## Electron affinity and ionisation energy for a set of films that contain zinc

The electron affinity and ionisation energy of 16 films that contain zinc are given in the table below. None of these values is measured: each was calculated with PBEsol in VASP 6.6.1.

| crystal | crystal structure | film | electron affinity (eV) | ionisation energy (eV) |
|---|---|---|---|---|
| MgZnCdO3(010) | Cm | 10.0 Å | 4.45 | 5.7 |
| ScZnGaO4(11-20) | R3m | 8.2 Å | 3.42 | 5.9 |
| Zn6TeSe3S2(100) | C2 | 6.0 Å | 3.76 | 5.4 |
| Zn3TeS2(10-10) | – | 10 Å, Te at the surface | 3.52 | 4.4 |
| CaZn3O4(010) | Amm2 | 11.8 Å | 4.05 | 5.4 |
| CdZnS2(110) | I-42d | 6.0 Å | 3.90 | 5.9 |
| Zn5Te2Se2S(11-20) | R3m | 4.1 Å | 3.15 | 5.6 |
| Zn2GaPN4(100) | I-4 | 11.1 Å | 5.41 | 6.2 |
| HgZnTe2(11-20) | R3m | 6.7 Å | 4.00 | 5.1 |
| Zn3BeSeS3(11-20) | R3m | 3.8 Å | 3.09 | 6.2 |
| ZnCd4Te5(11-20) | R3m | 6.8 Å | 3.71 | 5.3 |
| MgZn2S3(100) | I-4m2 | 3.8 Å | 3.32 | 6.3 |
| ZnHgSeS(11-20) | R3m | 6.0 Å | 4.30 | 5.7 |
| MgZnBeP2(11-20) | – | 8 Å, Be at the surface | 3.74 | 4.9 |
| MgZnSeS(11-20) | P3m1 | 4.0 Å | 3.27 | 6.4 |
| Mg2ZnHg2Te5(010) | Cm | 6.8 Å | 3.81 | 5.3 |

Looking at the ionisation energy, the two ends of the range are MgZnSeS(11-20) at 6.4 eV and Zn3TeS2(10-10) at 4.4 eV. I could not find a clear connection between the electron affinity and the ionisation energy in these results. Taking the 6 crystals that contain tellurium on their own gives a mean ionisation energy of 5.2 eV, while the rest of the table averages 5.9 eV.